Work function and density of states near the Fermi level across films that contain nickel

We calculate the work function and density of states near the Fermi level of 13 films that contain nickel with LDA in GPAW and collect the values in the table below. We take the crystal structures from an earlier relaxation with PBEsol.

| crystal | crystal structure | film | work function (eV) | DOS within 0.2 eV of the Fermi level (states/eV per atom) |
|---|---|---|---|---|
| NiSi2(111) | fluorite | 6.2 Å | 4.7 | 0.438 |
| CoNiSi4(100) | – | 8 Å, Co at the surface | 5.2 | 0.406 |
| CoNi2PtSi8(100) | – | 8 Å, Pt at the surface | 5.0 | 0.150 |
| Ni3Ru(100) | Pmmn | 8.2 Å | 5.5 | 1.738 |
| Sc3Al2Ni3(111) | – | 10 Å, Ni at the surface | 4.5 | 0.832 |
| Ni3PtSi4(001) | – | 11 Å, Pt at the surface | 4.8 | 0.324 |
| AlNiRu(001) | Cmcm | 9.4 Å | 4.9 | 1.057 |
| Al4Ni3(001) | C2/m | 13.6 Å | 4.6 | 0.526 |
| Ni3IrSi4(001) | – | 11 Å, Ir at the surface | 4.9 | 0.364 |
| Ni2BiAs(11-20) | P-6m2 | 7.6 Å | 4.8 | 0.631 |
| KNi2Se2(100) | I4/mmm | 7.7 Å | 4.1 | 1.031 |
| AlNi(110) | – | 8 Å, Al at the surface | 4.9 | 0.517 |
| NiSiGe(110) | half-Heusler | 5.9 Å | 5.0 | 0.540 |

The table reveals no clear link between the work function and the density of states near the Fermi level. KNi2Se2(100) shows the smallest work function, 4.1 eV, and Ni3Ru(100) the largest, 5.5 eV.